For 8 crystals of three elements we tabulate the densities. These are computed results, obtained with PBE using the unnamed code. Unlike the other columns, the mean atomic mass is fixed by the formula and was not computed.

| crystal | structure | mean atomic mass (u) | density (g/cm³) |
|---|---|---|---|
| ZnBe4Te | P3 | 38 | 4.32 |
| Ca3WN4 | Pm-3m | 45 | 5.91 |
| Zn4BeO | P4 | 48 | 5.30 |
| ZnCd3O4 | P-4m2 | 58 | 6.20 |
| Zn2SnN | P-6m2 | 66 | 6.88 |
| Rb4SbP3 | I4/mmm | 70 | 2.60 |
| Nb3CdB | Pm-3m | 80 | 5.61 |
| Be3CdTe4 | I-42m | 81 | 5.26 |

The density ranges from 2.60 g/cm³ for Rb4SbP3 up to 6.88 g/cm³ for Zn2SnN. Across the table, the density does not follow the mean atomic mass in any clear way.